### Computed elastic constant C13, Young's modulus and elastic constant C12 across crystals that contain germanium

For 12 crystals that contain germanium, we calculated elastic constant C13, Young's modulus and elastic constant C12 with PET-OMat-S, using UPET. The results are given in the following table.

| crystal | C13 (GPa) | Young's modulus (GPa) | C12 (GPa) |
|---|---|---|---|
| NbWSi3Ge (P4mm) | 95 | 309 | 140.15 |
| ZrGeSnC (P3m1) | 59 | 88 | 56.87 |
| Ge5Sn2C (P3m1) | 30 | 66 | 44.36 |
| Zn2Ru4GeSn (P4/mmm) | 135 | 191 | 136.75 |
| SiGe2Pb (R3m) | 29 | 59 | 30.50 |
| Cd3Ge3B2C2 (P-6m2) | 48 | 59 | 95.02 |
| NaZnGe (P4/nmm) | 25 | 50 | 9.22 |
| HfCo6Si3Ge3 (P-6m2) | 100 | 274 | 98.97 |
| GeO2 (P3_221) | 23 | 66 | 18.31 |
| Mn2CoRhGe2 (P-6m2) | 73 | 114 | 157.73 |
| GeC (R-3m) | -21 | 296 | 69.66 |
| YHf3Mn3Ge6 (P6mm) | 96 | 141 | 35.15 |

Of all entries, NaZnGe shows the lowest Young's modulus, 50 GPa, and NbWSi3Ge the highest, 309 GPa. There is a general tendency for the Young's modulus to be higher in crystals whose elastic constant C12 is higher. An exception is found in Cd3Ge3B2C2 and YHf3Mn3Ge6. The elastic constant C12 is 95.02 GPa for Cd3Ge3B2C2 and 35.15 GPa for YHf3Mn3Ge6, so Cd3Ge3B2C2 has the higher elastic constant C12, while its Young's modulus, 59 GPa, is lower than that of YHf3Mn3Ge6, 141 GPa. The mean Young's modulus is 119 GPa for the crystals outside the group of 3 that contain silicon, and 214 GPa within that group.